### Calculated formation energy, mean nearest-neighbour distance and density for crystals that contain hafnium

Using SIESTA at the LDA level, we have calculated the formation energy, mean nearest-neighbour distance and density of 10 crystals that contain hafnium, and the table below sets them side by side.

\begin{tabular}{lrrrr}
\hline
crystal & structure & formation energy (eV/atom) & mean nearest-neighbour distance (Å) & density (g/cm³) \\
\hline
Sr2ZrHfO6 & P4/mbm & -3.9249 & 2.1554 & 6.800 \\
Hf3GeO8 & C2/m & -3.4167 & 1.9693 & 8.935 \\
Sr2HfRuO6 & P4/mcc & -3.1615 & 2.0952 & 7.410 \\
ZrHfS4 & C2/m & -1.7874 & 2.5167 & 5.280 \\
ZrHfCoP & Pm & -1.0479 & 2.4364 & 9.588 \\
HfTeSe & P-6m2 & -0.9109 & 2.7645 & 8.330 \\
HfTiB2 & P2\_1/m & -0.8452 & 2.1138 & 9.076 \\
HfPtSnSe6 & P3m1 & -0.6836 & 2.6277 & 7.822 \\
HfZn2 & cubic Laves & -0.3078 & 2.6546 & 11.479 \\
Hf2NbMoC4 & Cmm2 & -0.1958 & 2.2064 & 10.704 \\
\hline
\end{tabular}

We can see a general tendency here: where the formation energy is higher, the density is mostly higher as well. Looking closely, HfPtSnSe6 and ZrHfCoP do not fit the pattern. The formation energy is -0.6836 eV/atom for HfPtSnSe6 and -1.0479 eV/atom for ZrHfCoP, while the density is 7.822 g/cm³ for HfPtSnSe6 and 9.588 g/cm³ for ZrHfCoP, so the density of HfPtSnSe6 is lower. In the table, HfZn2 has the highest density and ZrHfS4 the lowest, with values of 11.479 g/cm³ and 5.280 g/cm³ respectively. Splitting the table into the 3 crystals that contain zirconium and those that do not, we find mean values of the density of 7.223 g/cm³ and 9.108 g/cm³ respectively.